For 8 crystals that contain gallium, the mean nearest-neighbour distance, shear modulus and Debye temperature were calculated with PET-MAD-S 1.6 using UPET 0.3.1. The results are given in the table. Mean atomic masses were computed from the formula of each crystal and are not results of the calculations.

| crystal | structure | mean nearest-neighbour distance (Å) | shear modulus (GPa) | elastic Debye temperature (K) | mean atomic mass (u) |
|---|---|---|---|---|---|
| GaIn2Te2Se | Immm | 2.9346 | 21.56 | 202 | 105.6 |
| GaCuTe2 | I4_1/amd | 2.7707 | 29.31 | 238 | 97.1 |
| GaIn3Sb4 | Cm | 2.7444 | 22.39 | 206 | 112.7 |
| Ga6SbPS4 | C2/m | 2.5317 | 15.41 | 218 | 58.3 |
| Al2Ga2InAs5 | Cm | 2.4694 | 37.06 | 321 | 68.3 |
| Ga2Cu2Te3S | C2 | 2.4134 | 27.10 | 249 | 85.2 |
| Ga2InCu3Se3S3 | P31m | 2.3349 | 22.86 | 257 | 64.8 |
| GaN | rock salt | 2.1096 | 149.44 | 704 | 41.9 |

With some exceptions, the crystals with a higher Debye temperature are also those with a higher shear modulus. Although the Debye temperature of Ga2InCu3Se3S3 (257 K) is higher than that of GaCuTe2 (238 K), the shear modulus of Ga2InCu3Se3S3 (22.86 GPa) is lower than that of GaCuTe2 (29.31 GPa). Of the crystals in the table, GaN has the highest shear modulus (149.44 GPa) and Ga6SbPS4 the lowest shear modulus (15.41 GPa).